## Volume per atom and density of crystals of three elements

For 11 crystals of three elements, the volume per atom and density given here were computed with rigid-ion Morse, using LAMMPS 22 Jul 2025. Mean atomic masses are listed for reference. They follow from the formulas rather than from the calculations.

```
crystal	structure	volume per atom (Å³)	density (g/cm³)	mean atomic mass (u)
Li4SiO4	P-1	9.487	2.33	13.3
Si3GeO8	Imm2	8.623	4.57	23.7
ScAlO3	R3m	10.294	3.87	24.0
ScAlO3	I4/mcm	9.875	4.03	24.0
Ca6GeO8	Fm-3m	13.923	3.51	29.4
Ca5ZnO6	P-6m2	15.979	3.13	30.1
TiGeO4	P-3m1	22.002	2.32	30.7
MgGe3O7	C2	11.344	4.71	32.2
GeSnO4	I4_1/a	10.884	6.49	42.6
Zn2SnO4	spinel	11.239	6.62	44.8
BaSr5O6	P-62m	17.770	5.23	56.0
```

- At 22.002 Å³, the volume per atom of TiGeO4 is the largest listed, whereas that of Si3GeO8, at 8.623 Å³, is the smallest.
- There is a broad tendency for the mean atomic mass to follow the volume per atom, so that a larger volume per atom mostly comes with a higher mean atomic mass.
- Not every pair follows it, however. For Ca6GeO8 the volume per atom is 13.923 Å³ and for GeSnO4 it is 10.884 Å³, so Ca6GeO8 has the larger volume per atom, but its mean atomic mass of 29.4 u is lower than the 42.6 u found for GeSnO4.
- The same pattern is broken again by Ca5ZnO6 and Zn2SnO4. Here Ca5ZnO6 shows the larger volume per atom (15.979 Å³, while Zn2SnO4 has 11.239 Å³), and still the mean atomic mass of Ca5ZnO6, 30.1 u, is lower than the 44.8 u of Zn2SnO4.